Mean nearest-neighbour distance and work function of films with (010) faces that contain silicon

This table collects calculated mean nearest-neighbour distance and work function for 6 films with (010) faces that contain silicon, obtained with PBEsol in the unnamed plane-wave code.

\begin{tabular}{lrrrr}
\hline
crystal & crystal structure & film & mean nearest-neighbour distance (Å) & work function (eV) \\
\hline
Zr2SiGe(010) & Pmn2\_1 & 7.0 Å & 2.589 & 2.80 \\
HfPtSi2(010) & Pmn2\_1 & 17.1 Å & 2.522 & 3.80 \\
TiTaSi2(010) & – & 10 Å, Ta at the surface & 2.460 & 4.24 \\
Ni4SiGe(010) & Pmn2\_1 & 15.0 Å & 2.310 & 4.70 \\
Co4SiGe3(010) & Cm & 9.1 Å & 2.302 & 4.92 \\
NiPdSi2(010) & Pmn2\_1 & 5.4 Å & 2.328 & 4.96 \\
\hline
\end{tabular}

The work function ranges from 2.80 eV for Zr2SiGe(010) to 4.96 eV for NiPdSi2(010). A larger mean nearest-neighbour distance mostly goes with a smaller work function in this table. NiPdSi2(010) has a larger mean nearest-neighbour distance than Ni4SiGe(010), 2.328 Å against 2.310 Å. Its work function is nevertheless larger, 4.96 eV against 4.70 eV.